# Crystals of space group I4/mmm that contain silver: density of states near the Fermi level, Fermi velocity and lattice parameter a

The following density of states near the Fermi level, Fermi velocity and lattice parameter a values were obtained from VASP calculations with LDA. The set comprised 8 crystals of space group I4/mmm that contain silver. The mean atomic mass was not a result of the calculations. It followed from the chemical formula.

| crystal | DOS within 0.2 eV of the Fermi level (states/eV per atom) | mean Fermi velocity (×10⁵ m/s) | a (Å) | mean atomic mass (u) |
|---|---|---|---|---|
| Ag | 0.266 | 14.1 | 3.313 | 107.9 |
| CdAg3 | 0.262 | 14.0 | 4.064 | 109.0 |
| MgAg3 | 0.275 | 12.8 | 4.030 | 87.0 |
| AlAg2 | 0.213 | 12.1 | 3.231 | 80.9 |
| LiAg3 | 0.269 | 11.0 | 3.930 | 82.6 |
| CaAg3 | 0.419 | 7.8 | 4.234 | 90.9 |
| Hf2Ag | 0.422 | 4.9 | 3.146 | 155.0 |
| Zr2Ag | 0.661 | 4.1 | 3.179 | 96.8 |

As a rule, where the Fermi velocity was higher, the density of states near the Fermi level was lower. Ag and AlAg2 went against this trend. Ag had the higher Fermi velocity of the two (14.1 ×10⁵ m/s against 12.1 ×10⁵ m/s), yet its density of states near the Fermi level was higher: 0.266 states/eV per atom against 0.213 states/eV per atom. Zr2Ag came out with the highest density of states near the Fermi level, 0.661 states/eV per atom. At the other end, AlAg2 gave 0.213 states/eV per atom.